Computed elastic constant C44 and volume per atom for crystals of two elements

We calculated the elastic constant C44 and volume per atom of 13 crystals of two elements with MACE-MPA-0, using MACE, and list them in the following table.

| crystal | structure | C44 (GPa) | volume per atom (Å³) |
|---|---|---|---|
| CuSe | P4_2/mmc | 4.2 | 21.2 |
| Ge3As4 | P31c | 13.0 | 25.3 |
| NaAs | P4/mmm | 15.3 | 20.7 |
| Ti3Pd | Cu3Au type | 28.3 | 16.3 |
| RhPb | P6/mmm | 34.2 | 21.5 |
| NiSi | CsCl type | 39.5 | 11.1 |
| Al2Pt | antifluorite | 46.2 | 17.4 |
| ZnO | zinc blende | 64.6 | 12.4 |
| NiCu7 | Im-3m | 103.1 | 11.9 |
| Ta2C | P-31m | 117.6 | 13.9 |
| Al5Co3 | Im-3m | 121.3 | 12.4 |
| Fe5Pt3 | Im-3m | 125.8 | 13.8 |
| Al2Fe | I4/mmm | 149.1 | 12.4 |

Across the table, a larger volume per atom generally occurs with a lower elastic constant C44. Exceptions exist. One is Fe5Pt3, whose volume per atom of 13.8 Å³ is larger than the 11.1 Å³ of NiSi, while its elastic constant C44 of 125.8 GPa is higher than the 39.5 GPa of NiSi. Of all entries, Ge3As4 has the largest volume per atom, at 25.3 Å³, and NiSi the smallest volume per atom, at 11.1 Å³.